# Calculated density of states near the Fermi level, outward shift of the neighbours and maximum shift of a host atom for point defects in crystals that contain scandium

For 11 point defects in crystals that contain scandium, I calculated density of states near the Fermi level, outward shift of the neighbours and maximum shift of a host atom with PBE in VASP, and the table collects them.

```
crystal   crystal structure                                             defect  DOS within 0.4 eV of the Fermi level (states/eV per atom)  mean outward shift of neighbours (Å)  max. shift of a host atom (Å)
Ba6NaSc               P-6m2  Sc-on-Ba antisite (site 2 of 2), cell of 24 atoms                                                       1.92                                  -0.2                          0.298
ScRu2              P6_3/mmc         Ru vacancy (site 1 of 2), cell of 35 atoms                                                       1.04                                  -0.1                          0.125
ScS               rock salt                       Sc vacancy, cell of 31 atoms                                                       0.51                                   0.0                          0.010
ScTaMo4               F-43m                Mo-on-Ta antisite, cell of 24 atoms                                                       0.59                                   0.0                          0.006
ScNi2Si2             I4/mmm                Ni-on-Si antisite, cell of 25 atoms                                                       0.68                                   0.0                          0.040
ScVSi2S2               P4mm                 Si-on-V antisite, cell of 24 atoms                                                       0.32                                   0.0                          0.189
LaScH4                 R-3m          H vacancy (4-fold site), cell of 23 atoms                                                       0.38                                   0.1                          0.055
Sc2PBr3              P4/mmm                       Sc vacancy, cell of 23 atoms                                                       0.39                                   0.1                          0.143
Sc3GaC                Pm-3m                Sc-on-Ga antisite, cell of 35 atoms                                                       0.58                                   0.1                          0.100
ScN               rock salt                        N vacancy, cell of 31 atoms                                                       0.14                                   0.1                          0.075
ScTaN2             P6_3/mmc                       Sc vacancy, cell of 31 atoms                                                       0.23                                   0.1                          0.084
```

For these crystals, knowing the maximum shift of a host atom tells you little about the outward shift of the neighbours. The Sc-on-Ba antisite in Ba6NaSc has the largest maximum shift of a host atom here (0.298 Å), and the Mo-on-Ta antisite in ScTaMo4 the smallest (0.006 Å).